# Calculated maximum atomic spin moment and maximum gap near the Fermi level of point defects in crystals that contain oxygen

This table collects calculated maximum atomic spin moment and maximum gap near the Fermi level for 10 point defects in crystals that contain oxygen, obtained with SCAN+rVV10 as implemented in VASP. Structural relaxation preceded the calculations and was done with r2SCAN.

| crystal | crystal structure | defect | max. spin moment of an atom (μB) | max. gap near the Fermi level (eV) |
|---|---|---|---|---|
| CaSnO3 | R-3 | 25% Ga | 0.16 | 3.722 |
| WO3 | P6/mmm | 11.1% Mn | 2.54 | 0.396 |
| HfO2 | P2_1/c | 12.5% Cd | 0.47 | 4.047 |
| ZrO2 | P2_1/c | 6.25% Lu | 0.10 | 4.031 |
| Ga2O3 | C2/m | Be-doped, cell of 40 atoms | 0.64 | 2.373 |
| CrIn2TeO8 | Cmmm | F-doped, cell of 24 atoms | 2.81 | 0.663 |
| Ba2LaTaO6 | R-3 | Mo-doped, cell of 40 atoms | 0.78 | 2.303 |
| CaCdC2O6 | R-3 | Ag-doped, cell of 40 atoms | 0.42 | 3.357 |
| TiZnO3 | R3c | In-doped, cell of 40 atoms | 0.15 | 3.197 |
| SiO2 | P4_2/mnm | P-doped, cell of 24 atoms | 0.36 | 2.699 |

At 4.047 eV, the maximum gap near the Fermi level of HfO2 with 12.5% Cd is the largest in the table, while WO3 with 11.1% Mn has the smallest, 0.396 eV. Where the maximum gap near the Fermi level is larger, the maximum atomic spin moment is in most cases smaller. This does not hold for HfO2 with 12.5% Cd and In-doped TiZnO3. The maximum gap near the Fermi level of HfO2 with 12.5% Cd is larger (4.047 eV against 3.197 eV), while its maximum atomic spin moment is larger (0.47 μB against 0.15 μB).